Point defects in crystals that contain hafnium: calculated density of states near the Fermi level and defect formation energy

For 9 point defects in crystals that contain hafnium, the table gives the density of states near the Fermi level and defect formation energy as we calculate them with PBE+D3(BJ), using the unnamed plane-wave code.

```
crystal      crystal structure                                                     defect  DOS within 0.4 eV of the Fermi level (states/eV per atom)  defect formation energy (eV)
HfTiTe4                  P-3m1                               Hf vacancy, cell of 23 atoms                                                       0.58                           4.2
HfNbSnS6                  P3m1                               Hf vacancy, cell of 35 atoms                                                       0.49                           8.9
HfTaTeSe3                   Pm                 Se vacancy (site 5 of 6), cell of 23 atoms                                                       0.45                           3.3
HfTaSeS3                  P3m1                  S vacancy (site 1 of 3), cell of 23 atoms                                                       0.34                           3.9
Hf2TeSe2S                   Pm  Hf vacancy (next to 2 S, 3 Se and 1 Te), cell of 23 atoms                                                       0.30                           5.9
ZrHfTe2S2                 P3m1                               Hf vacancy, cell of 23 atoms                                                       0.27                           4.7
HfTeS                     P3m1           Te-on-S antisite (site 3 of 4), cell of 36 atoms                                                       0.26                           1.5
ZrHf2Nb2S10                 Cm          Hf-on-Nb antisite (site 1 of 2), cell of 30 atoms                                                       0.25                          -1.5
Hf3TeSe4S                 P3m1                         Se-on-S antisite, cell of 36 atoms                                                       0.15                           0.5
```

Of all entries, the Hf vacancy in HfNbSnS6 shows the highest defect formation energy (8.9 eV) and the Hf-on-Nb antisite in ZrHf2Nb2S10 the lowest defect formation energy (-1.5 eV). Sorting the rows by defect formation energy shows that the density of states near the Fermi level mostly grows along with it, so a higher defect formation energy tends to mean a higher density of states near the Fermi level. The Hf vacancy in ZrHfTe2S2 and the Se vacancy in HfTaTeSe3 go against this tendency. The defect formation energy of the Hf vacancy in ZrHfTe2S2 is higher (4.7 eV against 3.3 eV), yet its density of states near the Fermi level is lower (0.27 states/eV per atom against 0.45 states/eV per atom). The report treats neutral defects and gives their energies for atom exchange with the pure elements.